The 8 crystals of two elements below are listed with their volume per atom and minimum direct gap, computed by optB86b-vdW in VASP. The column of mean atomic mass is obtained directly from the composition.

| crystal | structure | mean atomic mass (u) | volume per atom (Å³) | minimum direct gap (eV) |
|---|---|---|---|---|
| SiC2 | P-3m1 | 17 | 9.213 | 2.23 |
| MoN2 | P6_3/mmc | 41 | 9.443 | 1.29 |
| SnO2 | Pbcn | 50 | 12.125 | 1.15 |
| GeC | R-3m | 42 | 12.738 | 1.50 |
| LiCl | zinc blende | 21 | 20.355 | 6.02 |
| SnO2 | Fddd | 50 | 22.962 | 1.94 |
| CdSe | wurtzite | 96 | 29.022 | 0.48 |
| CsBr | CsCl type | 106 | 38.852 | 4.52 |

Extremes of volume per atom: maximum 38.852 Å³ (CsBr), minimum 9.213 Å³ (SiC2). A higher mean atomic mass mostly goes with a larger volume per atom in these crystals. A deviation: SnO2 (Pbcn) has mean atomic mass 50 u and volume per atom 12.125 Å³, while LiCl has mean atomic mass 21 u and volume per atom 20.355 Å³. Although the mean atomic mass of SnO2 (Pbcn) is higher, its volume per atom is smaller.